**Screening of crystals that contain gallium: densities**

Calculations with PBE in VASP provided the densities of 12 crystals that contain gallium, which are presented in the following table. The mean atomic mass is determined by the formula of each crystal and is therefore independent of the calculations.

```
crystal,mean atomic mass (u),density (g/cm³)
Ta2Ga (cubic Laves),144,12.3
CrGa4 (Im-3m),66,6.0
ScGa3N2 (P4mm),47,5.4
Ga2B3 (R-3m),34,5.4
GaSeF (F222),56,4.9
Ga2Te2S (P4mm),85,4.6
Al3Ga2Sb5 (P1),83,4.6
GaH3 (Cu3Au type),18,4.4
GaP3 (P4/mmm),41,4.2
GaAl3As4 (P-43m),56,4.0
ZrGa2S2 (P4/mmm),59,3.5
Ga2S (P4/mmm),57,3.3
```

Of all entries, Ta2Ga has the highest density and Ga2S the lowest density, at 12.3 g/cm³ and 3.3 g/cm³ respectively. No clear relation between density and mean atomic mass is apparent in this table.